### Density of states near the Fermi level and defect formation energy computed for a set of lithium vacancies

The table lists the density of states near the Fermi level and defect formation energy of 11 lithium vacancies, calculated with PBEsol in Quantum ESPRESSO 7.5.

| crystal | crystal structure | defect | DOS within 0.4 eV of the Fermi level (states/eV per atom) | defect formation energy (eV) |
|---|---|---|---|---|
| Li2AlAuAs2 | R3m | Li vacancy (4-fold site), cell of 23 atoms | 0.127 | 0.88 |
| LiAl | R-3m | Li vacancy, +2% biaxial strain in the (111) plane, cell of 31 atoms | 0.147 | 0.50 |
| LiTi2O4 | spinel | Li vacancy, cell of 27 atoms | 0.287 | 2.35 |
| LiIn | CsCl type | Li vacancy, cell of 31 atoms | 0.312 | 0.86 |
| Li3Au | Fm-3m | Li vacancy (next to 4 Au and 4 Li), cell of 31 atoms | 0.318 | 0.09 |
| Li4ZnRh2Pb | R3m | Li vacancy (site 4 of 4), cell of 31 atoms | 0.355 | 1.32 |
| LiNb2O4 | Pnnm | Li vacancy, cell of 27 atoms | 0.530 | 3.25 |
| LiFeP | P4/nmm | Li vacancy, cell of 23 atoms | 0.695 | 1.72 |
| CaLi2 | cubic Laves | Li vacancy, cell of 23 atoms | 0.767 | 0.68 |
| Ba3LiN | P6_3/mmc | Li vacancy, cell of 29 atoms | 0.838 | 0.38 |
| Sr4LiMg | I422 | Li vacancy, cell of 23 atoms | 1.157 | 0.41 |

The Li vacancy in Sr4LiMg had the highest density of states near the Fermi level in the table (1.157 states/eV per atom), and the Li vacancy in Li2AlAuAs2 had the lowest density of states near the Fermi level (0.127 states/eV per atom). The defect formation energy showed no clear dependence on density of states near the Fermi level across the table. The pure elements served as the reservoir for exchanged atoms, and the defects were neutral.